Values for substitution energy and maximum gap near the Fermi level of 8 tin-doped crystals that contain oxygen come from PBEsol calculations run in SIESTA.

| crystal | crystal structure | defect | substitution energy (eV) | max. gap near the Fermi level (eV) |
|---|---|---|---|---|
| GaBO3 | R-3c | Sn-doped, cell of 40 atoms | 6.883 | 3.003 |
| ScAuO2 | R-3m | Sn-doped, cell of 28 atoms | 6.833 | 0.923 |
| AlGaCu2O4 | P-3m1 | Sn-doped, −1.2% biaxial strain in the (0001) plane, cell of 32 atoms | 6.777 | 0.889 |
| ScIn3O6 | R3 | Sn-doped, cell of 40 atoms | 5.625 | 1.667 |
| Si3GeO8 | C2 | Sn-doped, cell of 24 atoms | 4.782 | 3.820 |
| AlInO3 | R3c | Sn-doped, cell of 40 atoms | 1.264 | 2.136 |
| ScInO3 | R3c | Sn-doped, cell of 40 atoms | 1.180 | 2.578 |
| GaIn3O6 | R3 | Sn-doped, cell of 40 atoms | 0.499 | 1.061 |

- The maximum gap near the Fermi level ranges from 0.889 eV for Sn-doped AlGaCu2O4 to 3.820 eV for Sn-doped Si3GeO8.
- In this set, the maximum gap near the Fermi level shows no clear trend with the substitution energy.
- With almost equal substitution energy (6.883 eV and 6.777 eV), Sn-doped GaBO3 and Sn-doped AlGaCu2O4 still differ clearly in maximum gap near the Fermi level (3.003 eV and 0.889 eV).

These are neutral defects. Atoms added or removed are taken from or put into the pure elements.